# Computed Young's modulus, Poisson's ratio, longitudinal speed of sound and formation energy of crystals that contain chlorine

The table lists 10 crystals that contain chlorine with their Young's modulus, Poisson's ratio, longitudinal speed of sound and formation energy. We calculated these values with PBE, using SIESTA 5.4.2.

```
crystal,Young's modulus (GPa),Poisson's ratio,longitudinal speed of sound (km/s),formation energy (eV/atom)
CsK3Cl4 (Pm-3m),22,0.273,3.46,-2.1613
Cs4ICl3 (Im-3m),23,0.291,2.71,-2.1541
Cs4I3Cl (Im-3m),21,0.275,2.44,-2.0133
KTlCl2 (P-3m1),22,0.335,2.86,-1.7176
ZrNbCl6 (Fm-3m),67,0.302,5.73,-1.5408
ZrTaCl6 (Fm-3m),68,0.304,5.22,-1.4482
SrCdPCl (Pmm2),40,0.327,3.74,-1.1299
Li2Cu2AgCl5 (C2/m),17,0.341,2.86,-1.0902
Tl3Br2Cl (P-6m2),15,0.350,2.04,-1.0482
CdPtCl6 (R-3),41,0.318,3.52,-0.8447
```

At -0.8447 eV/atom, CdPtCl6 shows the highest formation energy of the set. CsK3Cl4 shows the lowest, with -2.1613 eV/atom. A higher formation energy usually goes with a higher Poisson's ratio in this set. ZrTaCl6 and KTlCl2 form an exception. ZrTaCl6 leads in formation energy, with -1.4482 eV/atom against -1.7176 eV/atom. Its Poisson's ratio is lower nonetheless, with 0.304 against 0.335. CdPtCl6 and Li2Cu2AgCl5 form one more exception. The higher formation energy belongs to CdPtCl6 (-0.8447 eV/atom, compared with -1.0902 eV/atom for Li2Cu2AgCl5). The Poisson's ratio of CdPtCl6, at 0.318, is lower than the 0.341 found for Li2Cu2AgCl5. The mean formation energy is -2.1096 eV/atom over the 3 crystals that contain caesium. It is -1.2599 eV/atom over the remaining crystals.